## Table of substitution energy and density of states near the Fermi level for zinc-doped crystals

This table contains substitution energy and density of states near the Fermi level of 9 zinc-doped crystals, computed at the PBE level with CP2K.

\begin{tabular}{lrrrr}
\hline
crystal & crystal structure & defect & substitution energy (eV) & DOS within 0.4 eV of the Fermi level (states/eV per atom) \\
\hline
Mo3Si & Pm-3n & Zn-doped, cell of 32 atoms & 0.945 & 0.5 \\
Ni2B & I4/mcm & Zn-doped, cell of 24 atoms & 0.602 & 0.6 \\
Al3Ni2 & P-3m1 & Zn-doped, cell of 30 atoms & 0.818 & 0.3 \\
AlPtMo6 & Pm-3 & Zn-doped, cell of 32 atoms & 1.018 & 0.7 \\
Ru & fcc & Zn-doped, cell of 27 atoms & 0.000 & 1.0 \\
Al4CuRh & I422 & Zn-doped, cell of 24 atoms & 0.413 & 0.4 \\
TiAl2 & I4\_1/amd & Zn-doped, cell of 24 atoms & 0.328 & 0.5 \\
GaPt6Bi & P4/mmm & Zn-doped, cell of 32 atoms & 0.133 & 0.5 \\
GaInSbP & R3m & Zn-doped, cell of 28 atoms & -0.183 & 0.2 \\
\hline
\end{tabular}

Across the table, the substitution energy shows no clear dependence on the density of states near the Fermi level. Zn-doped AlPtMo6 shows the highest substitution energy of the table and Zn-doped GaInSbP the lowest. The defect energies refer to the pure elements as the source and sink of exchanged atoms. The defects are neutral.